Here we look at 9 crystals of space group Cmmm. Their Fermi velocities were calculated with PBE, using CP2K, and are given in the table. For the crystal structures we relied on a previous relaxation done with PBEsol. The mean atomic mass column is simply worked out from each formula.

```
crystal,mean atomic mass (u),mean Fermi velocity (×10⁵ m/s)
MnFe3,55.6,3.268
Cu3Ru,72.9,4.966
CoRu,80.0,2.240
VMo3,84.7,6.200
Cu3Ir,95.7,3.920
AgRh,105.4,3.480
NbWMo2,117.2,7.513
TaNb,136.9,5.459
NbW3,161.1,7.475
```

Crystals with a higher mean atomic mass mostly also have a higher Fermi velocity. This does not hold for AgRh and Cu3Ru, though: the mean atomic mass of AgRh is higher (105.4 u compared with 72.9 u), yet its Fermi velocity is lower than that of Cu3Ru (3.480 ×10⁵ m/s compared with 4.966 ×10⁵ m/s). For the 3 crystals in the table that contain niobium, the mean Fermi velocity comes to 6.816 ×10⁵ m/s. For all the others it is 4.012 ×10⁵ m/s. Of all the crystals in the table, NbWMo2 has the highest Fermi velocity (7.513 ×10⁵ m/s) and CoRu the lowest (2.240 ×10⁵ m/s).